All ionisation energy, surface energy and electron affinity values in the following table come from r2SCAN calculations in VASP 6.6.1. The table covers 16 films that contain nitrogen.

```
crystal           crystal structure    film  ionisation energy (eV)  surface energy (J/m²)  electron affinity (eV)
YScN2(100)                   P4/nmm  10.1 Å                     3.1                   2.38                    2.19
YN(001)                   rock salt  14.6 Å                     3.3                   1.14                    2.74
YSc2N3(001)                    Cmcm  11.7 Å                     3.4                   1.14                    2.87
Li5NCl2(11-20)                 R-3m   7.2 Å                     3.6                   0.53                    1.52
MgMoN2(11-20)              P6_3/mmc   4.3 Å                     3.9                   3.16                    3.82
Sc3InN4(100)                 I4/mmm   9.0 Å                     4.1                   1.21                    2.44
ScBN2(001)                     C2/m  14.6 Å                     4.2                   0.66                    4.22
AlIn2P2N(11-20)                P3m1   5.8 Å                     5.3                   0.86                    4.38
In5P3N2(11-20)                  R3m   7.8 Å                     5.4                   0.55                    4.49
Al3GaP2N2(11-20)               P3m1   5.2 Å                     5.6                   0.84                    3.95
YWN3(001)                      C2/c   8.7 Å                     5.7                   1.76                    3.82
GeSn2N4(010)                 P2_1/m   5.0 Å                     5.8                   1.89                    5.80
AlN(110)                zinc blende   6.2 Å                     5.9                   2.52                    2.90
GaN(110)                zinc blende  11.1 Å                     5.9                   2.04                    4.00
MgGa2SiN4(100)                I-42m   9.1 Å                     6.1                   3.54                    5.72
NaNO2(010)                     Imm2  10.8 Å                     6.6                   0.45                    4.27
```

Of all entries, NaNO2(010) has the highest ionisation energy, at 6.6 eV, and YScN2(100) the lowest, at 3.1 eV. A higher ionisation energy tends to come with a larger electron affinity here, although the pattern is not strict.

There are exceptions, such as AlN(110) and AlIn2P2N(11-20): AlN(110) has the higher ionisation energy (5.9 eV against 5.3 eV), yet its electron affinity is smaller (2.90 eV against 4.38 eV). If I take only the 4 crystals that contain scandium, the mean ionisation energy is 3.7 eV. Without them it is 5.3 eV. YWN3(001) and GeSn2N4(010) have nearly the same ionisation energy (5.7 eV and 5.8 eV) but clearly different electron affinities (3.82 eV and 5.80 eV).